All entries in the table come from WC calculations in SIESTA 5.4.2 and give the density of states near the Fermi level, formation energy and mean nearest-neighbour distance of 8 crystals of three elements.

```json
[
  {"crystal": "Hf2VC3", "structure": "I4/mmm", "DOS within 0.2 eV of the Fermi level (states/eV per atom)": 0.377, "formation energy (eV/atom)": -0.762, "mean nearest-neighbour distance (Å)": 2.16},
  {"crystal": "HfNbN2", "structure": "P-6m2", "DOS within 0.2 eV of the Fermi level (states/eV per atom)": 0.337, "formation energy (eV/atom)": -1.790, "mean nearest-neighbour distance (Å)": 2.22},
  {"crystal": "In3SbN2", "structure": "I-4m2", "DOS within 0.2 eV of the Fermi level (states/eV per atom)": 0.273, "formation energy (eV/atom)": 0.099, "mean nearest-neighbour distance (Å)": 2.32},
  {"crystal": "HfPt4Si3", "structure": "Pm", "DOS within 0.2 eV of the Fermi level (states/eV per atom)": 0.367, "formation energy (eV/atom)": -0.729, "mean nearest-neighbour distance (Å)": 2.44},
  {"crystal": "Na6CS", "structure": "Pmmm", "DOS within 0.2 eV of the Fermi level (states/eV per atom)": 0.301, "formation energy (eV/atom)": 0.087, "mean nearest-neighbour distance (Å)": 2.60},
  {"crystal": "Ta2NbGe3", "structure": "P-3m1", "DOS within 0.2 eV of the Fermi level (states/eV per atom)": 0.661, "formation energy (eV/atom)": 0.011, "mean nearest-neighbour distance (Å)": 2.61},
  {"crystal": "NaAlSi", "structure": "P4/nmm", "DOS within 0.2 eV of the Fermi level (states/eV per atom)": 0.154, "formation energy (eV/atom)": -0.110, "mean nearest-neighbour distance (Å)": 2.75},
  {"crystal": "In4AgAu", "structure": "P4/mmm", "DOS within 0.2 eV of the Fermi level (states/eV per atom)": 0.377, "formation energy (eV/atom)": -0.092, "mean nearest-neighbour distance (Å)": 2.86}
]
```

Ta2NbGe3 has the highest density of states near the Fermi level (0.661 states/eV per atom) and NaAlSi the lowest density of states near the Fermi level (0.154 states/eV per atom). The values of formation energy scatter without a clear dependence on density of states near the Fermi level.